**The density, elastic constant C33 and elastic constant C44 of crystals that contain aluminium compared**

The table below lists the density, elastic constant C33 and elastic constant C44 of 9 crystals that contain aluminium, all calculated with r2SCAN in the unnamed code.

```
crystal     structure  density (g/cm³)  C33 (GPa)  C44 (GPa)
AlGa2In3N6       P3m1              6.2      326.8      60.33
YAlN2           P-6m2              4.3      292.9     125.88
AlGa5SbAs5       P3m1              5.1      157.0      35.04
Al3Mo          I4/mmm              4.9      278.8      99.83
Sc2AlGaO6          R3              4.6      267.8      90.67
ScAlGa2O6          R3              5.2      338.1      93.10
Al5W           P6_322              5.8      316.0     119.55
Al6Ru             R-3              4.2      219.6      83.39
Al3Ga2InP6       P31m              3.4      181.2      40.03
```

Broadly speaking, the crystals with a higher elastic constant C33 are also those with a higher density, though the link is a tendency rather than a rule. A case that runs against it is YAlN2, whose elastic constant C33 of 292.9 GPa exceeds the 157.0 GPa of AlGa5SbAs5, while its density of 4.3 g/cm³ is lower than the value for AlGa5SbAs5, 5.1 g/cm³. Of all the crystals in the table, AlGa2In3N6 has the highest density, 6.2 g/cm³, and Al3Ga2InP6 the lowest, 3.4 g/cm³.